This table holds effective electron mass, Young's modulus and bulk modulus of 17 crystals that contain aluminium. None of it is measured. I calculated everything with PBEsol in GPAW.

```
crystal             electron mass (mₑ)  Young's modulus (GPa)  bulk modulus (GPa)
AlIn2AsP2 (P3m1)                 0.066                     88               68.94
GaAlAs2 (Cm)                     0.070                    100               71.64
Al2InSbAs2 (I-4m2)               0.071                     80               60.35
AlAgTe2 (I-42d)                  0.102                     48               50.70
Al2SbAs (P3m1)                   0.103                     82               61.14
ZnAlSbTe (R3m)                   0.109                     68               51.86
CaAlBiO (P6_3mc)                 0.164                     74               50.79
Al4Sb3As (P-43m)                 0.171                     79               57.66
MgAlSe2I (P2/m)                  0.193                     45               34.00
Al4Sb3P (P-43m)                  0.203                     82               60.53
Al4AsP3 (P-43m)                  0.292                    112               83.07
Al3In2P5 (Imm2)                  0.329                    102               78.99
Al2InP3 (P3m1)                   0.427                    103               79.69
ScAlP2 (P-4m2)                   0.478                     30               74.61
La2ScAlO6 (P4/mmm)               0.561                    288              189.32
AlCuO2 (R-3m)                    0.671                    210              190.71
AlBO3 (R-3c)                     0.907                    349              217.54
```

Of all entries, AlBO3 has the largest effective electron mass (0.907 mₑ) and AlIn2AsP2 the smallest (0.066 mₑ). The effective electron mass and the bulk modulus tend to rise together in this table.

One exception: MgAlSe2I has a larger effective electron mass than AlIn2AsP2, 0.193 mₑ against 0.066 mₑ, but its bulk modulus is lower, 34.00 GPa against 68.94 GPa. Mean effective electron mass: 0.576 mₑ for the 4 crystals that contain oxygen, 0.201 mₑ for the rest.